# Computed distance to the site's neighbours and change in volume per atom for point defects in crystals that contain titanium

For 14 point defects in crystals that contain titanium, the distance to the site's neighbours and change in volume per atom were calculated with LDA using CP2K, and the results are given in the table.

| crystal | crystal structure | defect | mean distance to neighbours (Å) | change in volume (%) |
|---|---|---|---|---|
| TiSb2 | I4/mcm | Sn-doped, cell of 24 atoms | 2.9012 | -0.1 |
| ZrTiS4 | P-3m1 | Ga-doped, cell of 24 atoms | 2.4454 | 0.9 |
| Ti2SeS | Imm2 | 12.5% Te | 2.5962 | 1.8 |
| ZrTi2C | P6_3/mmc | 12.5% P | 2.2657 | 2.4 |
| ZrTi3N4 | Cmmm | 25% O | 2.2242 | 0.9 |
| Ti2TeSe3 | P3m1 | I-doped, cell of 24 atoms | 2.7804 | 2.4 |
| ZrTiSi2 | Pmn2_1 | 6.25% Ge | 2.6415 | 0.4 |
| TiH2 | I4/mmm | 12.5% O | 2.0959 | 6.2 |
| Ti4Ni4Si3Ge | Pm | 12.5% Ag | 2.6673 | 2.6 |
| Ti2TeSe2S | P-3m1 | 8.33% P | 2.3597 | -0.4 |
| Ti4ZnPbN2 | P-6m2 | 12.5% O | 2.0849 | -0.1 |
| TiMoSi2 | Pmn2_1 | 12.5% Zr | 2.6539 | 1.4 |
| TiCoNiSi6 | P3m1 | 16.7% Ga | 2.5590 | 2.5 |
| TiSnSe4 | P2/m | Sb-doped, cell of 24 atoms | 2.7369 | 0.4 |

The distance to the site's neighbours is largest for Sn-doped TiSb2 (2.9012 Å) and smallest for Ti4ZnPbN2 with 12.5% O (2.0849 Å). When the crystals are compared by change in volume per atom, no consistent pattern in the distance to the site's neighbours emerges.